### Table of density, formation energy and volume per atom for crystals that contain arsenic

For 11 crystals that contain arsenic, the density, formation energy and volume per atom given here were calculated with PBEsol, using VASP. The mean atomic mass follows from the formula, so it is not a calculated result.

| crystal | structure | density (g/cm³) | mean atomic mass (u) | formation energy (eV/atom) | volume per atom (Å³) |
|---|---|---|---|---|---|
| Mg2Tl3As3 | P4mm | 8.0 | 111 | -0.0290 | 23.0 |
| LaAs2 | Cmce | 6.6 | 96 | -1.0233 | 24.1 |
| Cu2AsF | P-4m2 | 6.3 | 55 | -0.3900 | 14.6 |
| GaIn5Sb5As | Cm | 5.7 | 111 | -0.0753 | 32.5 |
| In4SbAs3 | Pc | 5.6 | 101 | -0.1517 | 29.8 |
| Ga4InSb2As3 | Cm | 5.5 | 86 | -0.1957 | 26.0 |
| Sn6As3P | R-3m | 5.5 | 97 | 0.1831 | 29.4 |
| Y3As2P | Immm | 5.3 | 75 | -1.6121 | 23.2 |
| AlIn5As6 | Pmm2 | 5.3 | 88 | -0.2270 | 27.3 |
| AlGa3AsP3 | Amm2 | 4.0 | 50 | -0.4166 | 20.8 |
| Al4GaIn3As2P6 | Pm | 3.9 | 54 | -0.3582 | 22.8 |

Taken as a whole, the table shows a tendency for the density to be higher in crystals whose mean atomic mass is higher. For Sn6As3P (mean atomic mass 97 u, density 5.5 g/cm³) and Cu2AsF (mean atomic mass 55 u, density 6.3 g/cm³), the tendency fails: the higher mean atomic mass belongs to Sn6As3P, yet its density is lower. Density is the mean atomic mass divided by the volume per atom. For Sn6As3P the volume per atom is 29.4 Å³, and for Cu2AsF it is 14.6 Å³. The extra room taken by each atom of Sn6As3P makes it the less dense crystal even though its atoms are heavier. Likewise, GaIn5Sb5As has a higher mean atomic mass than LaAs2 (111 u and 96 u), and yet the density of GaIn5Sb5As, 5.7 g/cm³, is lower than that of LaAs2, 6.6 g/cm³. The lower density of GaIn5Sb5As compared with LaAs2 comes from its volume per atom, 32.5 Å³ against 24.1 Å³. This outweighs the heavier atoms of GaIn5Sb5As, since density is simply mean atomic mass over volume per atom. The 3 crystals that contain aluminium have a mean density of 4.4 g/cm³, and the others one of 6.1 g/cm³. These results do not establish that every crystal listed can be made. Some of them are known only from calculations.